A table of volume per atom, shear modulus and longitudinal speed of sound for crystals that contain titanium

Take 18 crystals that contain titanium. Their volume per atom, shear modulus and longitudinal speed of sound were worked out with MACE-MPA-0 in MACE, and that is what the table shows.

```
crystal             volume per atom (Å³)  shear modulus (GPa)  longitudinal speed of sound (km/s)
TiTaNbC3 (Imm2)                     10.9               209.00                                 8.1
Zr3HfTi2N6 (Amm2)                   11.4               128.18                                 7.5
Ti2NbSi6 (C222)                     14.3               128.01                                 8.8
Ti4Co7Si6 (Im-3m)                   12.2               115.03                                 7.3
MgTiAl2O6 (P4/mmm)                   9.6               113.97                                 9.4
TiVMoN3 (P3m1)                       9.6               104.68                                 7.6
HfTiMoN3 (Pm)                       10.7               101.15                                 6.3
SrTi2PbO6 (Fm-3m)                   12.4                96.79                                 6.8
TiNb2Mo5 (Cm)                       16.3                80.14                                 6.3
TiTaWN3 (P-6)                       10.7                65.01                                 5.7
TiAlCoPt (Pmmm)                     13.9                62.95                                 5.2
TiPbSeO2 (P4/mmm)                   16.7                50.27                                 4.8
TiCdH2O4 (Pm)                       10.0                48.05                                 5.8
TiTaGe2 (Pmm2)                      16.4                44.61                                 4.7
HfTi2WO8 (Cm)                       13.6                42.24                                 5.8
TiZnO3 (C2/m)                       12.0                40.97                                 6.1
HfTiS4 (Pc)                         18.6                36.26                                 4.7
TiNb (Cmmm)                         17.6                14.93                                 4.5
```

Looking across the table, a higher longitudinal speed of sound tends to come with a higher shear modulus. An exception is TiZnO3: its longitudinal speed of sound is higher than that of TiAlCoPt (6.1 km/s against 5.2 km/s), yet its shear modulus is lower (40.97 GPa against 62.95 GPa). MgTiAl2O6 comes out with the highest longitudinal speed of sound in the table, 9.4 km/s, while TiNb has the lowest, 4.5 km/s.

Some of these crystals exist only on paper, and calculations of this kind don't show whether all of them can be made.